Results for films that contain silicon: ionisation energy, band gap and surface energy relative to the bulk and H2

Each row of the table is one of 8 films that contain silicon, with its ionisation energy, band gap and surface energy relative to the bulk and H2 as obtained from PBEsol calculations in Quantum ESPRESSO 7.5.

<table>
<tr><th>crystal</th><th>crystal structure</th><th>film</th><th>ionisation energy (eV)</th><th>band gap (eV)</th><th>surface energy against bulk and H2 (J/m²)</th></tr>
<tr><td>SiSn(010)</td><td>Amm2</td><td>8.4 Å, H-capped</td><td>4.6</td><td>1.07</td><td>0.348</td></tr>
<tr><td>SiGeSn2(11-20)</td><td>R3m</td><td>6.4 Å, H-capped</td><td>4.6</td><td>1.10</td><td>0.341</td></tr>
<tr><td>Si3Sn(100)</td><td>P2/m</td><td>22.8 Å, H-capped</td><td>4.3</td><td>0.18</td><td>0.262</td></tr>
<tr><td>Si4GeSn(010)</td><td>Cm</td><td>6.0 Å, H-capped</td><td>4.8</td><td>1.39</td><td>0.225</td></tr>
<tr><td>Si3Ge(100)</td><td>Fmm2</td><td>11.7 Å, H-capped</td><td>4.5</td><td>0.73</td><td>0.215</td></tr>
<tr><td>Si2Ge3Sn(11-20)</td><td>P3m1</td><td>8.1 Å, H-capped</td><td>4.5</td><td>1.11</td><td>0.212</td></tr>
<tr><td>Si5Ge(11-20)</td><td>P3m1</td><td>3.9 Å, H-capped</td><td>5.1</td><td>2.04</td><td>0.160</td></tr>
<tr><td>SiC(110)</td><td>zinc blende</td><td>10.8 Å, H-capped</td><td>5.1</td><td>1.69</td><td>-0.059</td></tr>
</table>

- Taken together, the 5 crystals in the table that contain tin have a mean ionisation energy of 4.6 eV. For the other crystals, the mean is 4.9 eV.
- In this table, a higher ionisation energy mostly goes along with a larger band gap.
- One exception is SiSn(010) compared with Si2Ge3Sn(11-20): its ionisation energy is higher, 4.6 eV against 4.5 eV, but its band gap of 1.07 eV is smaller than the 1.11 eV of Si2Ge3Sn(11-20).